**Results for hydrogen-doped crystals that contain oxygen: distance to the site's neighbours and substitution energy**

The following table holds calculated distance to the site's neighbours and substitution energy for 13 hydrogen-doped crystals that contain oxygen. The calculations used SevenNet-l3i5 and were run in SevenNet.

| crystal | crystal structure | defect | mean distance to neighbours (Å) | substitution energy (eV) |
|---|---|---|---|---|
| SiO2 | P3_121 | H-doped, cell of 27 atoms | 1.64 | 5.92 |
| Cu2O | Pn-3m | H-doped, cell of 24 atoms | 1.65 | 2.50 |
| SiGeN2O | Cc | H-doped, cell of 30 atoms | 1.73 | 4.30 |
| GeO2 | P3_121 | H-doped, cell of 27 atoms | 1.75 | 3.66 |
| SrCaRu2O6 | Amm2 | H-doped, cell of 30 atoms | 1.98 | 3.02 |
| SrTiO3 | P4/mbm | H-doped, cell of 30 atoms | 2.06 | 4.12 |
| LiTiO2 | P4/mmm | H-doped, cell of 32 atoms | 2.12 | 4.89 |
| Ga2O3 | Ia-3 | H-doped, cell of 40 atoms | 2.14 | 4.23 |
| HfO2 | P2_1/c | H-doped, cell of 24 atoms | 2.14 | 5.47 |
| Mg4ZnO5 | R-3m | H-doped, cell of 40 atoms | 2.15 | 4.91 |
| GeSn3O8 | Immm | H-doped, cell of 24 atoms | 2.17 | 3.76 |
| YAuO2 | P6_3/mmc | H-doped, −1.5% biaxial strain in the (0001) plane, cell of 32 atoms | 2.19 | 3.75 |
| In2O3 | Ia-3 | H-doped, cell of 40 atoms | 2.33 | 3.66 |

The table shows no clear relation between distance to the site's neighbours and substitution energy.